The table below gives Fermi velocity, mean nearest-neighbour distance and density of states near the Fermi level for 8 crystals of space group I4/mmm, calculated with vdW-DF-cx using SIESTA 5.4.2. Unlike the other columns, the mean atomic mass does not come from the calculations but from the formula of each crystal.

| crystal | mean Fermi velocity (×10⁵ m/s) | mean atomic mass (u) | mean nearest-neighbour distance (Å) | DOS within 0.2 eV of the Fermi level (states/eV per atom) |
|---|---|---|---|---|
| NbSi2 | 6.76 | 50 | 2.6853 | 0.3 |
| Si2Sn | 12.16 | 58 | 2.7014 | 0.5 |
| TiAl3 | 4.56 | 32 | 2.7166 | 0.4 |
| PdAs2 | 7.74 | 85 | 2.7238 | 0.4 |
| HfAl3 | 6.44 | 65 | 2.7828 | 0.3 |
| CdAg2 | 13.60 | 109 | 2.8504 | 0.3 |
| MgIn2 | 11.11 | 85 | 3.1749 | 0.4 |
| SbI2 | 5.47 | 125 | 3.3260 | 0.6 |

As a rule, the mean nearest-neighbour distance is larger where the mean atomic mass is higher. This is a tendency, not a strict law. NbSi2 and TiAl3 go against this tendency. NbSi2 has the higher mean atomic mass of the two (50 u against 32 u), yet its mean nearest-neighbour distance (2.6853 Å) is smaller than that of TiAl3 (2.7166 Å). The largest mean nearest-neighbour distance here is that of SbI2, 3.3260 Å, and the smallest is that of NbSi2, 2.6853 Å.